## A computational survey of density and volume per atom in crystals of three elements

Calculated values of the density and volume per atom are presented for 15 crystals of three elements. The calculations were carried out with UPET at the PET-OMat-S level. The mean atomic mass requires no calculation, as it is fixed by the chemical formula.

| crystal | structure | mean atomic mass (u) | density (g/cm³) | volume per atom (Å³) |
|---|---|---|---|---|
| Al5GaN6 | P3m1 | 24.1 | 3.7 | 10.81 |
| MgCdSe2 | Aem2 | 73.7 | 4.3 | 28.36 |
| Al4NiRu | I4/mmm | 44.6 | 4.6 | 16.19 |
| Sr3Tc2O8 | R-3m | 45.0 | 4.8 | 15.58 |
| NbSiC2 | Ima2 | 36.3 | 4.8 | 12.51 |
| Co2NiSi6 | Cmmm | 38.3 | 4.9 | 12.87 |
| Cd2SeS | R3m | 84.0 | 5.0 | 27.98 |
| Ga3AlN4 | P3m1 | 36.5 | 5.3 | 11.47 |
| ScGa3N4 | P-6m2 | 38.8 | 5.4 | 11.99 |
| La2Zr2O7 | Fd-3m | 52.0 | 5.9 | 14.54 |
| LaNi2Si2 | Fmmm | 62.5 | 6.4 | 16.34 |
| YZr2Hf | Pmm2 | 112.5 | 7.5 | 24.89 |
| CuAgSn | I4mm | 96.7 | 8.8 | 18.20 |
| HfInN2 | P4/nmm | 80.3 | 10.6 | 12.55 |
| Hf6Ga2W | P-62m | 154.9 | 12.6 | 20.42 |

In broad terms, the mean atomic mass tends to be higher where the density is higher. One exception is Ga3AlN4 relative to MgCdSe2. The density is 5.3 g/cm³ for Ga3AlN4 and 4.3 g/cm³ for MgCdSe2, but the mean atomic mass of Ga3AlN4, 36.5 u, is lower than the 73.7 u of MgCdSe2. Despite having heavier atoms, MgCdSe2 is less dense than Ga3AlN4. This is explained by the volume per atom, which is 28.36 Å³ for MgCdSe2 and 11.47 Å³ for Ga3AlN4.